**Computed mean nearest-neighbour distance and Fermi velocity across crystals of two elements**

The table lists mean nearest-neighbour distance and Fermi velocity for 18 crystals of two elements, all calculated with r2SCAN in GPAW.

| crystal | mean nearest-neighbour distance (Å) | mean Fermi velocity (×10⁵ m/s) |
|---|---|---|
| InAg (P3m1) | 2.90 | 9.979 |
| Li2Zn (P6/mmm) | 2.56 | 9.165 |
| In2Ge (antifluorite) | 2.95 | 8.954 |
| AlIr (R-3m) | 2.60 | 7.422 |
| Rh2Sb (antifluorite) | 2.60 | 7.123 |
| AgW3 (Cu3Au type) | 2.83 | 6.735 |
| YPb3 (Cu3Au type) | 3.43 | 6.443 |
| LaMg3 (Fm-3m) | 3.25 | 6.065 |
| CuMo (R-3m) | 2.66 | 6.061 |
| ScIn3 (Cu3Au type) | 3.17 | 6.053 |
| IrPb (R-3m) | 2.82 | 5.912 |
| HfAl (P4/mmm) | 2.97 | 5.642 |
| CuSe (zinc blende) | 2.36 | 5.365 |
| Ni3Sn (Fm-3m) | 2.54 | 4.828 |
| SbO2 (fluorite) | 2.27 | 3.883 |
| ZrNi (Cmcm) | 2.64 | 3.622 |
| Zr3Cu (Cu3Au type) | 3.04 | 2.826 |
| TiSi (CsCl type) | 2.69 | 2.647 |

YPb3 has the largest mean nearest-neighbour distance, at 3.43 Å. SbO2 has the smallest, at 2.27 Å. In this table the mean nearest-neighbour distance and the Fermi velocity show no clear relation.